Longitudinal speed of sound and shear modulus of crystals of three elements

Here are 12 crystals of three elements with their longitudinal speed of sound and shear modulus. The values come from PBEsol calculations run in the unnamed code.

| crystal | longitudinal speed of sound (km/s) | shear modulus (GPa) |
|---|---|---|
| TlAg2I3 (Cmcm) | 2.0 | 7.13 |
| Hg4Te3S (P-43m) | 2.8 | 11.52 |
| CuInS2 (I-42d) | 4.8 | 26.78 |
| CuPdSn (I4/mmm) | 4.3 | 38.05 |
| Ca2ZnO3 (P-3m1) | 6.6 | 45.96 |
| Sr2CuO3 (Immm) | 5.8 | 59.59 |
| ScInO3 (R32) | 6.9 | 69.95 |
| MoSiAs (P4/nmm) | 6.4 | 89.78 |
| GeSn3O8 (C2/m) | 6.9 | 96.14 |
| SrTiO3 (I4/mcm) | 7.8 | 98.78 |
| TiAl2O5 (Cmcm) | 9.4 | 99.16 |
| HfSi7C8 (Pm) | 9.2 | 125.65 |

The shear modulus runs from 7.13 GPa for TlAg2I3 up to 125.65 GPa for HfSi7C8. Crystals with a higher longitudinal speed of sound mostly have a higher shear modulus as well, though not in every case. Compare CuInS2 and CuPdSn: CuInS2 has a longitudinal speed of sound of 4.8 km/s and CuPdSn one of 4.3 km/s, so CuInS2 has the higher longitudinal speed of sound. Its shear modulus is lower, though: 26.78 GPa for CuInS2, 38.05 GPa for CuPdSn.